Films that contain oxygen and their calculated ionisation energy and band gap

For 10 films that contain oxygen we calculated the ionisation energy and band gap with HSEsol in VASP, and the table collects the results. These calculations use structures that were relaxed with a different method, PBEsol.

| crystal | crystal structure | film | ionisation energy (eV) | band gap (eV) |
|---|---|---|---|---|
| SnO2(100) | rutile | 9.5 Å | 9.3 | 3.02 |
| TiSiO4(010) | Cmmm | 9.5 Å | 8.5 | 1.94 |
| MgGeO3(0001) | R-3 | 13.8 Å | 7.1 | 5.52 |
| SnSO(001) | P2_13 | 11.5 Å | 7.0 | 1.95 |
| HfGeO4(001) | P2/c | 9.9 Å | 7.0 | 4.29 |
| ZnO(001) | rock salt | 6.4 Å | 6.2 | 2.33 |
| Ag2O(111) | Pn-3m | 5.4 Å | 6.1 | 1.65 |
| HfO2(010) | P2_12_12 | 5.1 Å | 6.0 | 4.38 |
| AlGaCu2O4(001) | Pnnm | 4.4 Å | 5.6 | 2.26 |
| Li9AgO5(311) | – | 14 Å, Ag at the surface | 5.2 | 2.07 |

The ionisation energy spans from 5.2 eV for Li9AgO5(311) up to 9.3 eV for SnO2(100). If you look for a relation between the ionisation energy and the band gap here, you won't find a clear one. MgGeO3(0001) (7.1 eV) and SnSO(001) (7.0 eV) are close in ionisation energy. In band gap they are clearly apart, at 5.52 eV and 1.95 eV.